The following table reports calculated shear modulus, density and Debye temperature for 8 crystals of space group P4/mmm that contain chlorine. The calculations were made with r2SCAN, and VASP 6.6.1 was used throughout.

| crystal | shear modulus (GPa) | density (g/cm³) | elastic Debye temperature (K) |
|---|---|---|---|
| YBi2ClO4 | 41 | 7.516 | 303 |
| K2ICl | 8 | 2.580 | 171 |
| BaSrCl4 | 14 | 3.302 | 218 |
| K2PdCl4 | 9 | 2.660 | 200 |
| CsGeI2Cl | 14 | 4.336 | 176 |
| K2NiCl4 | 10 | 2.331 | 223 |
| LuBi2ClO4 | 44 | 8.721 | 293 |
| K2PtCl4 | 9 | 3.394 | 177 |

Of the crystals in the table, LuBi2ClO4 has the highest density, at 8.721 g/cm³, and K2NiCl4 the lowest, at 2.331 g/cm³. In general, a higher shear modulus is accompanied by a higher density, though the relation is not strict. Compare K2NiCl4 and K2PdCl4: the shear modulus is higher for K2NiCl4 (10 GPa against 9 GPa), whereas the density of K2NiCl4 is lower (2.331 g/cm³ against 2.660 g/cm³). This does not follow the tendency. Averaged over the 4 crystals that contain potassium, the density amounts to 2.741 g/cm³. For the others, the average is 5.969 g/cm³. In the series K2NiCl4 2.331 g/cm³, K2PdCl4 2.660 g/cm³, K2PtCl4 3.394 g/cm³, only one element changes, descending one group of the periodic table, and the density increases at each step.